The table lists density and band gap for 10 crystals of space group Cm. All values were obtained from LDA calculations in CP2K.

| crystal | density (g/cm³) | band gap (eV) |
|---|---|---|
| MgZn2CdSe4 | 5.007 | 1.093 |
| InBi2SbTe6 | 7.426 | 0.000 |
| GaInSbAs | 5.697 | 0.000 |
| ZrTi3O8 | 4.112 | 2.843 |
| GePbS3 | 5.344 | 0.000 |
| GeSnSb2Te5 | 6.415 | 0.000 |
| In4I2BrCl | 5.564 | 0.810 |
| Cd5HgTe3Se3 | 6.257 | 0.000 |
| SiGePb2O6 | 7.386 | 0.000 |
| MgCdHgO3 | 7.299 | 0.000 |

In general, band gap falls as density rises in this set. For In4I2BrCl and GePbS3, the trend is reversed: 5.564 g/cm³ against 5.344 g/cm³ in density, but 0.810 eV against 0.000 eV in band gap, so the band gap of In4I2BrCl is larger. Among all entries, InBi2SbTe6 has the highest density at 7.426 g/cm³, while ZrTi3O8 has the lowest at 4.112 g/cm³. No conclusion on whether these crystals can be made follows from the calculations, and some have never been made.